Using VASP 6.6.1 with RPBE, density of states near the Fermi level and Fermi velocity were calculated for 7 elemental crystals. The table gives the results. The crystal structures were relaxed beforehand with PBEsol.

| crystal | structure | DOS within 0.2 eV of the Fermi level (states/eV per atom) | mean Fermi velocity (×10⁵ m/s) |
|---|---|---|---|
| Pd | P6_3/mmc | 2.1 | 2.4 |
| Pd | fcc | 2.1 | 2.9 |
| Co | fcc | 1.1 | 3.8 |
| Zr | hcp | 1.0 | 3.0 |
| Fe | bcc | 0.9 | 4.1 |
| Ir | fcc | 0.9 | 7.9 |
| Ga | Cmce | 0.2 | 7.9 |

Broadly, where the density of states near the Fermi level is higher, the Fermi velocity is lower. Compare Co with Zr. The density of states near the Fermi level of Co is 1.1 states/eV per atom, that of Zr 1.0 states/eV per atom, and yet the Fermi velocity of Co (3.8 ×10⁵ m/s) is higher than that of Zr (3.0 ×10⁵ m/s).